Calculated band gaps of crystals of space group P6_3/mmc that contain tellurium

Calculations with r2SCAN in VASP 6.6.1 gave the band gaps of the 7 crystals of space group P6_3/mmc that contain tellurium shown below. The column of mean atomic mass derives from composition alone.

| crystal | band gap (eV) | mean atomic mass (u) |
|---|---|---|
| BaTe | 2.28 | 132 |
| SnTe | 0.51 | 123 |
| HgTe | 0.00 | 164 |
| BeTe | 3.04 | 68 |
| MgTe | 1.14 | 76 |
| BiTe | 0.00 | 168 |
| Te | 0.00 | 128 |

Where the mean atomic mass is higher, the band gap is mostly smaller. Compare BaTe and SnTe. The mean atomic mass is higher for BaTe (132 u) than for SnTe (123 u), while the band gap is larger for BaTe (2.28 eV) than for SnTe (0.51 eV).